Work function, mean nearest-neighbour distance and surface energy of films that contain silicon: calculated values

In the table, calculated values of the work function, mean nearest-neighbour distance and surface energy are given for 13 films that contain silicon. The calculations were performed with Quantum ESPRESSO at the PBEsol level.

| crystal | crystal structure | film | work function (eV) | mean nearest-neighbour distance (Å) | surface energy (J/m²) |
|---|---|---|---|---|---|
| Si2GeC(11-20) | R3m | 8.5 Å | 4.5 | 2.067 | 0.549 |
| TiNiSi2(100) | Pmmn | 5.8 Å | 4.6 | 2.330 | 1.498 |
| PdPtSiGe(010) | Pmc2_1 | 12.2 Å | 4.4 | 2.438 | 1.751 |
| Pd2SiGe(010) | Pmc2_1 | 6.2 Å | 4.4 | 2.432 | 1.762 |
| ZrSiSe(100) | P4/nmm | 9.0 Å | 4.5 | 2.637 | 1.764 |
| Co2NiSi6(100) | I4/mmm | 7.5 Å | 5.1 | 2.292 | 1.879 |
| HfTiSi2(010) | P2_1/m | 7.4 Å | 3.8 | 2.483 | 2.112 |
| HfTiSi4(110) | F222 | 6.3 Å | 4.1 | 2.481 | 2.361 |
| TaWSi4(010) | Cmmm | 8.0 Å | 4.3 | 2.535 | 2.431 |
| Mn2NiSi(100) | I-4m2 | 3.6 Å | 4.0 | 2.345 | 2.467 |
| Ta2WSi6(001) | C222 | 19.6 Å | 4.1 | 2.545 | 2.474 |
| Ti3Co2NiSi3(110) | Amm2 | 6.9 Å | 4.2 | 2.297 | 2.856 |
| HfTaSi(010) | Ima2 | 9.5 Å | 3.5 | 2.610 | 3.192 |

The work function ranges from 3.5 eV for HfTaSi(010) to 5.1 eV for Co2NiSi6(100). A tendency is observed for the work function to be smaller where the surface energy is higher. Ti3Co2NiSi3(110) goes against this: its surface energy is higher than that of HfTiSi2(010) (2.856 J/m² against 2.112 J/m²), yet its work function is larger (4.2 eV against 3.8 eV). For Co2NiSi6(100) relative to PdPtSiGe(010), too, the tendency is not observed. With 1.879 J/m² against 1.751 J/m², the surface energy of Co2NiSi6(100) is higher, whereas its work function of 5.1 eV is larger than the value of 4.4 eV found for PdPtSiGe(010). For the 3 entries that contain hafnium, the work function averages 3.8 eV. The remaining entries average 4.4 eV.